### Films with (0001) faces and their calculated electron affinity and minimum direct gap

For 10 films with (0001) faces, the table gives the electron affinity and minimum direct gap as obtained from LDA calculations carried out with SIESTA.

```
crystal,crystal structure,film,electron affinity (eV),minimum direct gap (eV)
Na3P(0001),P6_3/mmc,13.2 Å,1.799,0.64
MgO(0001),–,"11 Å, Mg at the surface",2.305,3.51
Na3Bi(0001),P6_3/mmc,9.6 Å,2.409,0.23
Mg3Zn2O5(0001),–,"11 Å, Zn at the surface",3.952,2.36
Si3N4(0001),P6_3/m,5.9 Å,4.050,2.27
Ge5S4O6(0001),–,"10 Å, S at the surface",4.235,1.77
Sb(0001),R-3m,3.7 Å,4.276,0.89
Rh2O3(0001),R-3c,7.0 Å,4.790,0.30
In2O3(0001),R-3c,12.1 Å,5.497,1.33
GeO2(0001),P3_121,9.4 Å,5.519,2.73
```

The largest minimum direct gap in the table belongs to MgO(0001) (3.51 eV), the smallest to Na3Bi(0001) (0.23 eV). Between the electron affinity and the minimum direct gap there is no clear relation in this table. If we separate the 6 crystals that contain oxygen from the others, their mean minimum direct gap is 2.00 eV against 1.01 eV.